### Calculated maximum shift of a host atom, outward shift of the neighbours and defect formation energy for point defects in crystals that contain silicon

Below are the maximum shift of a host atom, outward shift of the neighbours and defect formation energy for 11 point defects in crystals that contain silicon, calculated with PET-MAD-S 1.6 as implemented in UPET.

```json
[
  {"crystal": "HfTa2Si6", "crystal structure": "C222", "defect": "Ta vacancy, cell of 35 atoms", "max. shift of a host atom (Å)": 0.167, "mean outward shift of neighbours (Å)": -0.052, "defect formation energy (eV)": 4.1},
  {"crystal": "SiC", "crystal structure": "P3m1", "defect": "C vacancy (site 2 of 5), cell of 39 atoms", "max. shift of a host atom (Å)": 0.044, "mean outward shift of neighbours (Å)": 0.033, "defect formation energy (eV)": 3.9},
  {"crystal": "Si2Ge", "crystal structure": "Pm", "defect": "Ge vacancy (site 4 of 4), cell of 23 atoms", "max. shift of a host atom (Å)": 0.281, "mean outward shift of neighbours (Å)": -0.161, "defect formation energy (eV)": 3.7},
  {"crystal": "MoSiC2", "crystal structure": "P-4m2", "defect": "C-on-Si antisite, +1% biaxial strain in the (001) plane, cell of 32 atoms", "max. shift of a host atom (Å)": 0.283, "mean outward shift of neighbours (Å)": -0.283, "defect formation energy (eV)": 3.6},
  {"crystal": "Nb2Si3C5", "crystal structure": "P3m1", "defect": "C vacancy (site 1 of 5), cell of 39 atoms", "max. shift of a host atom (Å)": 0.554, "mean outward shift of neighbours (Å)": 0.229, "defect formation energy (eV)": 3.2},
  {"crystal": "Si3Ge4Sn", "crystal structure": "P3m1", "defect": "Si vacancy (site 3 of 3), cell of 31 atoms", "max. shift of a host atom (Å)": 0.385, "mean outward shift of neighbours (Å)": -0.214, "defect formation energy (eV)": 3.0},
  {"crystal": "Si2Ge2SnC", "crystal structure": "P3m1", "defect": "Si vacancy (next to 4 Ge), cell of 23 atoms", "max. shift of a host atom (Å)": 0.271, "mean outward shift of neighbours (Å)": -0.261, "defect formation energy (eV)": 2.5},
  {"crystal": "Ta2Si", "crystal structure": "I4/mcm", "defect": "Si vacancy, cell of 23 atoms", "max. shift of a host atom (Å)": 0.083, "mean outward shift of neighbours (Å)": -0.046, "defect formation energy (eV)": 1.3},
  {"crystal": "Si3Sn", "crystal structure": "Cmcm", "defect": "Si-on-Sn antisite, cell of 32 atoms", "max. shift of a host atom (Å)": 0.175, "mean outward shift of neighbours (Å)": -0.164, "defect formation energy (eV)": 0.3},
  {"crystal": "Ba2SiGe", "crystal structure": "Amm2", "defect": "Ge-on-Si antisite, cell of 28 atoms", "max. shift of a host atom (Å)": 0.051, "mean outward shift of neighbours (Å)": 0.048, "defect formation energy (eV)": -0.4},
  {"crystal": "Si2GeC", "crystal structure": "P3m1", "defect": "Si-on-C antisite, +2% biaxial strain in the (0001) plane, cell of 36 atoms", "max. shift of a host atom (Å)": 0.321, "mean outward shift of neighbours (Å)": 0.268, "defect formation energy (eV)": -1.2}
]
```

The maximum shift of a host atom spans from 0.044 Å for the C vacancy in SiC up to 0.554 Å for the C vacancy in Nb2Si3C5. The outward shift of the neighbours does not follow the maximum shift of a host atom in any clear way in this set.

The defect energies are for neutral defects, with atoms exchanged with the pure elements.